Calculated maximum atomic spin moment and maximum gap near the Fermi level for point defects in crystals that contain tungsten

None of the numbers in this table were measured. They are the maximum atomic spin moment and maximum gap near the Fermi level of 7 point defects in crystals that contain tungsten, computed with PBEsol in SIESTA. Before these calculations, each structure was relaxed with another method, r2SCAN.

| crystal | crystal structure | defect | max. spin moment of an atom (μB) | max. gap near the Fermi level (eV) |
|---|---|---|---|---|
| SrWO4 | I4_1/a | W vacancy, cell of 23 atoms | 1.49 | 1.7 |
| Sc3Al3WO12 | R3 | O interstitial, cell of 39 atoms | 0.74 | 2.6 |
| BaWO4 | I4_1/a | Cl-doped, cell of 24 atoms | 0.69 | 3.0 |
| ZnWO4 | P2/c | 12.5% N | 0.67 | 1.5 |
| HfWO5 | Cc | Nb-doped, cell of 28 atoms | 0.55 | 2.2 |
| WSnO4 | P2_13 | In-doped, cell of 24 atoms | 0.54 | 1.7 |
| CaWO4 | I4_1/a | Bi-doped, cell of 48 atoms | 0.25 | 3.6 |

There is no evident pattern connecting the maximum atomic spin moment with the maximum gap near the Fermi level among these crystals. No crystal here exceeds Bi-doped CaWO4 in maximum gap near the Fermi level, which reaches 3.6 eV, and none falls below ZnWO4 with 12.5% N, at 1.5 eV.